I've put the volumes per atom of 13 crystals that contain silver into the table below. The figures come from MACE-MPA-0 calculations run in MACE. The mean atomic mass isn't a calculated result, of course: it follows directly from the formula.

| crystal | structure | volume per atom (Å³) | mean atomic mass (u) |
|---|---|---|---|
| Al2CuAgS4 | I-4 | 20.24 | 44 |
| AlCu2Ag | R3m | 14.48 | 65 |
| Sr4CuAgO8 | C2/m | 14.33 | 46 |
| CoAg | Pmma | 14.59 | 83 |
| TaAg3 | Cu3Au type | 18.15 | 126 |
| Al4Ag | I4/m | 16.79 | 43 |
| Co2Ag5Pd2Sn3 | P3m1 | 17.38 | 102 |
| MgAg2GeSe4 | Aem2 | 27.19 | 79 |
| Ti2Ag | P6_3/mmc | 17.66 | 68 |
| AlAgS2 | R-3m | 20.13 | 50 |
| FeAg | R-3m | 15.12 | 82 |
| Al8CoNi4Ag | P2/m | 13.80 | 44 |
| CuAg | CsCl type | 15.14 | 86 |

I can't see any clear relation between mean atomic mass and volume per atom in this table. The volume per atom ranges from 13.80 Å³ for Al8CoNi4Ag up to 27.19 Å³ for MgAg2GeSe4.